For 11 crystals that contain germanium we computed the Poisson's ratio, c-axis product of resistivity and mean free path and c-axis Drude plasma energy with r2SCAN in the unnamed code, and the results are collected in the table.

\begin{tabular}{lrrr}
\hline
crystal & Poisson's ratio & c-axis product of resistivity and mean free path (×10⁻¹⁶ Ω m²) & c-axis Drude plasma energy (eV) \\
\hline
WMoSi2Ge2 (P4/mmm) & 0.162 & 47.340 & 2.71 \\
WSiGe (P4/nmm) & 0.165 & 41.397 & 2.89 \\
TiMoGe2 (P4mm) & 0.268 & 36.909 & 2.81 \\
RuSiGe (P4/nmm) & 0.269 & 21.609 & 4.11 \\
W2SiGe (P-6m2) & 0.274 & 13.592 & 4.59 \\
LaMg2Ge2 (P-3m1) & 0.284 & 16.310 & 4.14 \\
HfNbGe2 (P4/mmm) & 0.303 & 11.450 & 4.81 \\
HfTiGe2 (P4/mmm) & 0.323 & 34.056 & 2.64 \\
Ru2SiGe (P4/mmm) & 0.326 & 19.443 & 5.23 \\
TaWGe (P3m1) & 0.335 & 11.418 & 5.06 \\
LiAuGe (P6\_3/mmc) & 0.372 & 9.543 & 7.89 \\
\hline
\end{tabular}

The Poisson's ratio and the c-axis product of resistivity and mean free path broadly run against each other here. Where the Poisson's ratio is higher, the c-axis product of resistivity and mean free path is mostly smaller. Compare HfTiGe2 with W2SiGe. Although HfTiGe2 has a higher Poisson's ratio (0.323 versus 0.274), its c-axis product of resistivity and mean free path is larger (34.056 ×10⁻¹⁶ Ω m² versus 13.592 ×10⁻¹⁶ Ω m²). The mean Poisson's ratio is 0.239 among the 5 crystals that contain silicon and 0.314 among the rest.